### Calculated values of ionisation energy, minimum direct gap and electron affinity for films with (110) faces

Listed below are 7 films with (110) faces. For each, the ionisation energy, minimum direct gap and electron affinity were obtained by calculation with LDA in PySCF. Before these calculations, the structures were relaxed with PBE.

<table>
<tr><th>crystal</th><th>crystal structure</th><th>film</th><th>ionisation energy (eV)</th><th>minimum direct gap (eV)</th><th>electron affinity (eV)</th></tr>
<tr><td>CaSe(110)</td><td>rock salt</td><td>4.2 Å</td><td>5.1</td><td>2.439</td><td>2.7</td></tr>
<tr><td>CdTe(110)</td><td>zinc blende</td><td>7.0 Å</td><td>5.5</td><td>1.481</td><td>4.0</td></tr>
<tr><td>SnSeS(110)</td><td>Imma</td><td>10.8 Å</td><td>6.0</td><td>0.420</td><td>5.6</td></tr>
<tr><td>AlSb(110)</td><td>zinc blende</td><td>4.4 Å</td><td>5.4</td><td>1.581</td><td>3.9</td></tr>
<tr><td>AlP(110)</td><td>zinc blende</td><td>5.8 Å</td><td>5.9</td><td>0.471</td><td>5.6</td></tr>
<tr><td>InAs(110)</td><td>zinc blende</td><td>13.1 Å</td><td>5.0</td><td>0.398</td><td>4.6</td></tr>
<tr><td>BAs(110)</td><td>zinc blende</td><td>15.3 Å</td><td>5.3</td><td>1.424</td><td>4.9</td></tr>
</table>

The electron affinity and the minimum direct gap tend to move in opposite directions across the table. A counterexample is provided by AlP(110) and InAs(110). The electron affinity is 5.6 eV for AlP(110) and 4.6 eV for InAs(110), so that of AlP(110) is larger. The minimum direct gap is 0.471 eV for AlP(110) and 0.398 eV for InAs(110), so that of AlP(110) is larger.